Volume per atom and density across elemental crystals

Using VASP with PBEsol+SOC, we computed the volume per atom and density of 7 elemental crystals. The table summarizes the results.

| crystal | structure | volume per atom (Å³) | density (g/cm³) |
|---|---|---|---|
| Bi | R-3m | 35.4 | 9.81 |
| Sn | diamond | 35.0 | 5.64 |
| Te | R-3m | 31.4 | 6.75 |
| Sb | R-3m | 29.8 | 6.78 |
| As | Cmce | 22.4 | 5.55 |
| Si | diamond | 20.1 | 2.32 |
| Ta | bcc | 17.7 | 16.99 |

Within this set, volume per atom and density appear unrelated. In g/cm³, the density is 1.6605 times the mean atomic mass in u divided by the volume per atom in Å³. The largest volume per atom in the table belongs to Bi (35.4 Å³), the smallest to Ta (17.7 Å³).